Results for crystals of two elements: band gaps

The table lists the band gaps of 17 crystals of two elements, calculated with G0W0@LDA in ABINIT. The crystal structures were relaxed beforehand with rev-vdW-DF2. Unlike the other columns, the mean atomic mass requires no calculation, only the formula.

```
crystal  structure  band gap (eV)  mean atomic mass (u)
GeTe     rock salt          0.397                100.11
GeTe      wurtzite          0.541                100.11
ZrSe2    CdI2 type          0.578                 83.06
HfSe2    CdI2 type          0.898                112.14
PbTe     rock salt          1.006                167.40
WSe2      P6_3/mmc          1.355                113.93
PbSe      P6_3/mmc          1.413                143.09
CdS         P3_221          1.671                 72.23
HgS         P3_221          1.879                116.33
GeO         Pmn2_1          2.072                 44.31
BN       NiAs type          2.156                 12.41
SnO         Pmn2_1          2.272                 67.35
PbO         Pmn2_1          2.468                111.60
GaN       P6_3/mmc          2.514                 41.87
BN        P6_3/mmc          4.925                 12.41
BN           P-6m2          5.802                 12.41
BN        wurtzite          7.006                 12.41
```

The largest band gap in the table belongs to BN (wurtzite) (7.006 eV), the smallest to GeTe (rock salt) (0.397 eV). Where the mean atomic mass is higher, the band gap is mostly smaller. HgS and ZrSe2 depart from this. HgS has the higher mean atomic mass (116.33 u against 83.06 u), yet its band gap is larger (1.879 eV against 0.578 eV).